### Crystals of four elements, calculated Young's modulus and Debye temperature

The table lists the Young's modulus and Debye temperature of 18 crystals of four elements, calculated with PET-OMat-S in UPET.

```
crystal             Young's modulus (GPa)  elastic Debye temperature (K)
AgBiP2Se6 (P2_1)                       17                         124.85
Ag4TeSeS4 (Cm)                         47                         203.36
BaCaMg4Bi4 (P2/m)                      49                         193.13
MnNiTeSe (P3m1)                        51                         202.86
In2Cu2TeS3 (C2)                        61                         246.51
Al5Ga3In2Sb10 (Pm)                     63                         240.39
GaIn2SbAs2 (Imm2)                      66                         236.61
Zn4Be2Se3S3 (Cm)                       91                         353.37
Sc5ZrGaTe2 (Amm2)                     101                         322.22
Co2Pd2SiGe (Pm)                       138                         336.11
Ta2NbWO8 (C2/m)                       203                         430.98
CrWMoC2 (R3m)                         214                         407.29
Ti4Ni4Si3Ge (Pm)                      215                         520.73
TaNbV2O8 (Imm2)                       217                         544.84
TiNbRu2O8 (Cmmm)                      220                         563.13
TiNbAl2Ru4 (R-3m)                     252                         458.31
CoNiPtRu (Pmm2)                       277                         403.28
NbW2Si5Sn (Cm)                        307                         504.99
```

NbW2Si5Sn has the highest Young's modulus in the table (307 GPa), AgBiP2Se6 the lowest Young's modulus (17 GPa). As a rule, the Debye temperature is higher where the Young's modulus is higher. CoNiPtRu is an exception: its Young's modulus is higher than that of Ti4Ni4Si3Ge (277 GPa against 215 GPa), yet its Debye temperature is lower (403.28 K against 520.73 K). Of the crystals, 5 contain niobium. Their mean Young's modulus is 240 GPa, against 107 GPa for the rest.